The following 11 point defects in crystals that contain oxygen were calculated with r2SCAN in the unnamed code, and the table gives their maximum atomic spin moment, maximum gap near the Fermi level and distance to the site's neighbours.

| crystal | crystal structure | defect | max. spin moment of an atom (μB) | max. gap near the Fermi level (eV) | mean distance to neighbours (Å) |
|---|---|---|---|---|---|
| TaInO4 | P2/c | 25% Zn | 0.12 | 4.2 | 2.12 |
| Ba3SrTa2O9 | P6_3/m | Cl-doped, cell of 30 atoms | 0.18 | 3.4 | 3.06 |
| SrO2 | Cmcm | K-doped, cell of 36 atoms | 0.18 | 2.9 | 2.66 |
| YVO4 | I4_1/a | Hf-doped, cell of 24 atoms | 0.19 | 2.9 | 1.97 |
| SiO2 | P3_221 | 8.33% Au | 0.27 | 2.6 | 1.93 |
| Sc2O3 | R-3c | As-doped, cell of 40 atoms | 0.32 | 1.5 | 2.48 |
| CaZnO2 | P3m1 | Ag-doped, cell of 48 atoms | 0.30 | 1.5 | 2.23 |
| BaCu2O2 | I4_1/amd | Co-doped, cell of 30 atoms | 1.80 | 1.0 | 1.81 |
| ZnO | zinc blende | Ag-doped, cell of 32 atoms | 0.24 | 0.8 | 2.22 |
| InGaZnO4 | R3m | P-doped, cell of 28 atoms | 0.28 | 0.5 | 2.39 |
| NiO | rock salt | 3.7% Au | 1.70 | 0.4 | 2.30 |

The largest maximum gap near the Fermi level in the table belongs to TaInO4 with 25% Zn (4.2 eV), the smallest to NiO with 3.7% Au (0.4 eV). The maximum atomic spin moment and the maximum gap near the Fermi level broadly move in opposite directions: a larger maximum atomic spin moment usually comes with a smaller maximum gap near the Fermi level.

A counterexample is As-doped Sc2O3 against Ag-doped ZnO: its maximum atomic spin moment is larger (0.32 μB against 0.24 μB), but its maximum gap near the Fermi level of 1.5 eV is larger than the 0.8 eV of Ag-doped ZnO. One more exception is given by Co-doped BaCu2O2 and P-doped InGaZnO4. Although the maximum atomic spin moment of Co-doped BaCu2O2 is larger (1.80 μB compared with 0.28 μB), the maximum gap near the Fermi level of Co-doped BaCu2O2 is larger (1.0 eV compared with 0.5 eV). For the 3 crystals in the table that contain zinc, the maximum gap near the Fermi level averages 0.9 eV. The remaining crystals average 2.4 eV.